# Table: work function and density of states near the Fermi level for films that contain nickel

The table below lists the work function and density of states near the Fermi level of 9 films that contain nickel, all calculated with r2SCAN+SOC in the unnamed code. All geometries were relaxed with PBE beforehand.

```
crystal,crystal structure,film,work function (eV),DOS within 0.2 eV of the Fermi level (states/eV per atom)
In2Ni3Bi2(001),C2/m,15.7 Å,3.93,0.5
In3Ni2(0001),P-3m1,10.7 Å,4.22,0.5
Ni2Cu2Ag2SnSb(110),–,"9 Å, Sb at the surface",4.36,0.4
NiCuAgSn(110),–,"9 Å, Sn at the surface",4.43,0.4
Ti3Ni2IrGe6(110),–,"10 Å, Ir at the surface",4.58,0.6
Ti3Ni2PtGe6(110),–,"10 Å, Pt at the surface",4.60,0.6
Ni2Cu2Ag2AuSn(110),–,"9 Å, Au at the surface",4.63,0.5
NiPtSi2(010),Pmc2_1,11.7 Å,4.74,0.5
CoNiSi3Ge(11-20),R3m,7.7 Å,4.99,0.4
```

In terms of work function, In2Ni3Bi2(001) sits at the low end with 3.93 eV and CoNiSi3Ge(11-20) at the high end with 4.99 eV. For these crystals, knowing the density of states near the Fermi level tells you little about the work function.